The table below lists the change in volume per atom and distance to the site's neighbours of 9 point defects in crystals that contain oxygen, calculated with PET-OMat-S in UPET 0.3.1.

```json
[
  {"crystal": "HfTiO4", "crystal structure": "P-42_1m", "defect": "Zr-doped, cell of 24 atoms", "change in volume (%)": 0.39, "mean distance to neighbours (Å)": 2.101},
  {"crystal": "NaNO3", "crystal structure": "R-3c", "defect": "Ca-doped, cell of 40 atoms", "change in volume (%)": -0.01, "mean distance to neighbours (Å)": 2.380},
  {"crystal": "TiSi2O6", "crystal structure": "C222", "defect": "25% Sb", "change in volume (%)": 9.46, "mean distance to neighbours (Å)": 1.976},
  {"crystal": "BiFeO3", "crystal structure": "R3c", "defect": "Ge-doped, cell of 30 atoms", "change in volume (%)": -2.95, "mean distance to neighbours (Å)": 1.986},
  {"crystal": "ScMnAsO", "crystal structure": "P4/nmm", "defect": "Cd-doped, cell of 32 atoms", "change in volume (%)": -1.33, "mean distance to neighbours (Å)": 2.498},
  {"crystal": "BeO", "crystal structure": "P4_2/mnm", "defect": "6.25% N", "change in volume (%)": 1.00, "mean distance to neighbours (Å)": 1.681},
  {"crystal": "CrO2", "crystal structure": "P4_2/mnm", "defect": "Al-doped, cell of 24 atoms", "change in volume (%)": -1.22, "mean distance to neighbours (Å)": 1.913},
  {"crystal": "GeO2", "crystal structure": "rutile", "defect": "6.25% Se", "change in volume (%)": 1.49, "mean distance to neighbours (Å)": 2.017},
  {"crystal": "HfSnO4", "crystal structure": "P-42_1m", "defect": "In-doped, cell of 24 atoms", "change in volume (%)": 1.35, "mean distance to neighbours (Å)": 2.175}
]
```

The change in volume per atom ranges from −2.95 % for Ge-doped BiFeO3 to 9.46 % for TiSi2O6 with 25% Sb. No clear relation between distance to the site's neighbours and change in volume per atom can be seen in this table. A similar distance to the site's neighbours does not imply a similar change in volume per atom. For TiSi2O6 with 25% Sb and Ge-doped BiFeO3, the distance to the site's neighbours is 1.976 Å and 1.986 Å, respectively, while the change in volume per atom is 9.46 % and −2.95 %.